# Computed surface energy, mean nearest-neighbour distance, electron affinity and band gap of films with (11-20) faces

We calculated surface energy, mean nearest-neighbour distance, electron affinity and band gap for 12 films with (11-20) faces. The method was PBEsol, and the program was the unnamed code.

```
crystal,crystal structure,film,surface energy (J/m²),mean nearest-neighbour distance (Å),electron affinity (eV),band gap (eV)
WSiC2(11-20),P6_3mc,6.2 Å,2.135,1.868,4.8,0.2
Al2GaSb3(11-20),P3m1,10.9 Å,0.606,2.644,4.3,0.4
GeSnTe2(11-20),R3m,4.3 Å,0.268,2.832,3.9,0.5
CdSnSb2(11-20),R3m,4.6 Å,0.350,2.748,4.3,0.7
RbPb2AsBr2(11-20),P-6m2,8.6 Å,0.269,3.002,3.3,0.7
Hg5Te2Se2S(11-20),R3m,6.6 Å,0.187,2.624,4.4,0.7
ZnHgTeSe(11-20),R3m,6.5 Å,0.281,2.498,4.3,1.0
AlAgS2(11-20),P3m1,8.7 Å,0.452,2.318,4.4,1.4
Cd5SeS4(11-20),R3m,6.2 Å,0.436,2.482,4.1,1.7
Al2In2P3N(11-20),P3m1,3.8 Å,0.625,2.207,3.6,2.0
Zn2BeTeSe2(11-20),P3m1,8.0 Å,0.428,2.319,3.5,2.1
KSrCO3F(11-20),P-6m2,7.8 Å,0.460,1.823,1.8,3.6
```

Of all entries, WSiC2(11-20) has the highest surface energy (2.135 J/m²). Hg5Te2Se2S(11-20) has the lowest (0.187 J/m²). On the whole, the surface energy drops as the mean nearest-neighbour distance rises. Al2GaSb3(11-20) and Zn2BeTeSe2(11-20) go against the tendency. The mean nearest-neighbour distance is larger for Al2GaSb3(11-20), at 2.644 Å against 2.319 Å. Its surface energy is still higher, at 0.606 J/m² against 0.428 J/m².